### Crystals that contain oxygen: effective electron mass, effective hole mass and minimum direct gap

We calculate the effective electron mass, effective hole mass and minimum direct gap of 14 crystals that contain oxygen with PBEsol+U, using VASP 6.6.1, and collect the results in the table below. We take the structures from an earlier relaxation with PBEsol. The mean atomic mass needs no calculation, since the formula fixes it.

```
crystal,structure,electron mass (mₑ),mean atomic mass (u),hole mass (mₑ),minimum direct gap (eV)
HfO2,P4_2/mnm,0.73,70.16,1.957,3.84
TiSnPb2O6,P4mm,0.45,67.70,0.599,2.27
TiSnPb2O6,R3m,0.37,67.70,0.753,2.69
ZrTiPb2O6,Amm2,0.31,64.95,0.553,2.18
CuAuRe2O8,I-4,0.85,63.41,1.583,1.10
CdCo2SnO6,R3,2.11,44.50,2.419,1.69
CdTiO3,Imma,0.44,41.65,1.689,2.40
LuAl2GaO6,Cm,0.35,39.47,2.286,3.22
Zn2AlGa3O8,R-3m,0.27,35.35,2.101,3.08
GeO2,P4_2/mnm,0.23,34.88,1.264,1.57
Sc3Zn2AlO8,R-3m,0.39,30.04,0.953,3.44
Sc3NO3,R-3m,0.62,28.12,0.797,1.83
MgTiO3,Imma,0.94,24.03,1.007,2.53
Al3NO3,R-3m,0.36,20.42,1.002,4.09
```

Of all crystals in the table, CdCo2SnO6 has the largest effective hole mass (2.419 mₑ) and ZrTiPb2O6 the smallest (0.553 mₑ). The effective hole mass does not follow the effective electron mass in any clear way here. On average, the effective hole mass comes to 0.635 mₑ for the 3 crystals that contain lead and to 1.551 mₑ for the rest.

These results say nothing about whether every crystal here can actually be made. Some exist only on paper.